**Data for crystals that contain nitrogen: maximum atomic spin moment, degree of spin polarisation near the Fermi level and density of states near the Fermi level**

The table lists the maximum atomic spin moment, degree of spin polarisation near the Fermi level and density of states near the Fermi level of 8 crystals that contain nitrogen, calculated with AM05 in VASP 6.6.1. Crystal structures were relaxed beforehand with PBE. The column of mean atomic mass is obtained directly from the composition.

| crystal | mean atomic mass (u) | max. spin moment of an atom (μB) | degree of spin polarisation (%) | DOS within 0.2 eV of the Fermi level (states/eV per atom) |
|---|---|---|---|---|
| ZrTiCrN3 (I4mm) | 39 | 2.47 | 1.56 | 0.40 |
| RbAlCuN2 (P-4m2) | 41 | 0.23 | 22.02 | 0.56 |
| ZrHfCrN3 (I4mm) | 61 | 2.69 | 3.70 | 0.34 |
| ZrTi3CrN5 (I4mm) | 36 | 2.43 | 10.41 | 0.39 |
| Co3N (P6_322) | 48 | 0.98 | 52.84 | 1.25 |
| ZrNbCrN3 (I4mm) | 46 | 2.50 | 2.18 | 0.38 |
| Fe3N (P6_322) | 45 | 2.08 | 48.82 | 0.80 |
| TiIn3N4 (Pm-3m) | 56 | 0.75 | 73.29 | 0.33 |

Crystals with a larger maximum atomic spin moment tend to have a lower degree of spin polarisation near the Fermi level. A deviation: ZrHfCrN3 has maximum atomic spin moment 2.69 μB and degree of spin polarisation near the Fermi level 3.70 %, while ZrTiCrN3 has maximum atomic spin moment 2.47 μB and degree of spin polarisation near the Fermi level 1.56 %. Although the maximum atomic spin moment of ZrHfCrN3 is larger, its degree of spin polarisation near the Fermi level is higher.